## Volume per atom and band gap of crystals that contain selenium

The following table contains volume per atom and band gap for 17 crystals that contain selenium. The values were calculated with CP2K at the PBE+D3 level.

```
crystal       structure  volume per atom (Å³)  band gap (eV)
CuAgSnSe3            Cm                 25.45           0.00
InSe        zinc blende                 34.93           0.00
Ge4SeS7            P3m1                 20.37           0.00
GeSe2          P4_2/nmc                 26.33           0.00
LuSe          rock salt                 21.98           0.00
Bi4TeSeO4          Cmmm                 20.05           0.00
InSe              P-6m2                 30.16           0.21
In2SeS            P-6m2                 28.55           0.37
In2Se3             Pnma                 30.44           0.78
Sn3Se2S4           P3m1                 24.46           0.81
Cd4SeS3           P-43m                 26.20           0.92
BaSeS                Cc                 31.32           1.03
InSeBr             Pnma                 31.53           1.10
Zn3Cd5SeS7          R3m                 23.56           1.13
ZnSe             P6_3mc                 22.89           1.24
Zn2SeS            P-4m2                 21.19           1.59
CuSeCN              R3m                 19.60           1.75
```

Although GeSe2 and Cd4SeS3 have almost equal volumes per atom, 26.33 Å³ and 26.20 Å³, their band gaps are clearly different, at 0.00 eV and 0.92 eV. For these crystals, the band gap cannot be judged from the volume per atom, as no clear trend is seen. The 3 crystals that contain zinc have a mean band gap of 1.32 eV, the others one of 0.50 eV.